## On the band gaps of crystals of space group I-4

Collected below are the band gaps of 9 crystals of space group I-4, obtained from HSEsol calculations carried out with the unnamed plane-wave code. Geometries were taken from an earlier relaxation with PBEsol. Only the mean atomic mass is independent of the calculations. It is obtained from the formula of each crystal.

| crystal | mean atomic mass (u) | band gap (eV) |
|---|---|---|
| GaCu2BiSe4 | 90 | 1.26 |
| AlGaHgSe4 | 88 | 2.19 |
| GaInCu2Se4 | 78 | 0.97 |
| VGaCu2Se4 | 70 | 1.69 |
| ScGaCu2Se4 | 70 | 2.07 |
| AlGaCu2Se4 | 67 | 1.68 |
| SrHfTiPbO6 | 62 | 3.80 |
| SnSiO4 | 35 | 5.03 |
| Si5GeN8 | 23 | 5.11 |

Crystals with a larger band gap tend to have a lower mean atomic mass. The tendency is not without exceptions. Thus AlGaHgSe4 has a larger band gap than AlGaCu2Se4 (2.19 eV against 1.68 eV), yet its mean atomic mass is higher: 88 u compared with 67 u.

No crystal in the table exceeds Si5GeN8 in band gap (5.11 eV), and none falls below GaInCu2Se4 (0.97 eV). Of the crystals listed, 6 contain selenium. Their mean band gap is 1.64 eV, against 4.65 eV for the remainder. Not all of these crystals need exist outside of calculation. Results of this kind leave open whether they can be made.